**Crystals of space group P3m1 that contain carbon and their lattice parameter a and Drude plasma energy**

Listed here are 10 crystals of space group P3m1 that contain carbon together with their lattice parameter a and Drude plasma energy. The calculations used PBEsol as implemented in the unnamed plane-wave code.

| crystal | a (Å) | Drude plasma energy (eV) |
|---|---|---|
| NbAlCN | 3.22 | 3.1 |
| Zr2VCN2 | 3.16 | 4.4 |
| NbSi2C3 | 3.15 | 2.9 |
| HfTa2CN2 | 3.14 | 8.1 |
| Hf2VCN2 | 3.14 | 4.5 |
| HfVWC3 | 3.09 | 4.6 |
| TiTaNb2C2 | 3.08 | 3.1 |
| HfMoCN | 2.97 | 3.5 |
| Ti2VCN2 | 2.96 | 5.2 |
| TaMo2CN2 | 2.90 | 4.0 |

In this table, Drude plasma energy and lattice parameter a show no clear relation. Ti2VCN2 5.2 eV, Zr2VCN2 4.4 eV, Hf2VCN2 4.5 eV: one element steps down its group, yet the Drude plasma energy does not move steadily either way.

Averaged over the 3 crystals that contain niobium, the Drude plasma energy is 3.0 eV. The remaining crystals average 4.9 eV. HfTa2CN2 and NbSi2C3 mark the two ends of the range in Drude plasma energy, with 8.1 eV and 2.9 eV.